# Computed defect formation energy and outward shift of the neighbours, nitrogen vacancies

Calculated defect formation energy and outward shift of the neighbours for 10 nitrogen vacancies are tabulated here. Method: MACE-MPA-0, program: MACE 0.3.16.

| crystal | crystal structure | defect | defect formation energy (eV) | mean outward shift of neighbours (Å) |
|---|---|---|---|---|
| ScAl4InN6 | P3m1 | N vacancy (site 5 of 6), cell of 35 atoms | 4.2 | −0.1 |
| Zr2Hf2N3 | R3m | N vacancy (next to 6 Zr), −0.8% biaxial strain in the (0001) plane, cell of 27 atoms | 3.4 | 0.0 |
| ZnGeN2 | R-3m | N vacancy, cell of 27 atoms | 1.4 | −0.1 |
| Zr2Hf2NbN5 | R3m | N vacancy (next to 3 Hf and 3 Nb), cell of 39 atoms | 2.1 | 0.0 |
| NbN | NiAs type | N vacancy, cell of 35 atoms | 1.9 | 0.0 |
| SiGe5N8 | Pm | N vacancy (site 1 of 8), cell of 27 atoms | 2.0 | −0.1 |
| Ta3NbN4O4 | Cm | N vacancy (next to 2 Ta), cell of 35 atoms | 2.4 | 0.3 |
| Si5GeN8 | Pm | N vacancy (site 6 of 8), cell of 27 atoms | 4.7 | −0.1 |
| AlGa5In2N8 | Pm | N vacancy (site 8 of 8), cell of 31 atoms | 3.6 | −0.1 |
| AlGa5PN5 | R3 | N vacancy (site 3 of 3), cell of 23 atoms | 2.8 | 0.0 |

The defect formation energy ranges from 1.4 eV for the N vacancy in ZnGeN2 to 4.7 eV for the N vacancy in Si5GeN8. The defect formation energy and the outward shift of the neighbours show no clear relation in this table. The mean defect formation energy is 2.1 eV among the 3 crystals that contain niobium and 3.2 eV among the rest. Defects are neutral, and their energies are for atoms exchanged with the pure elements.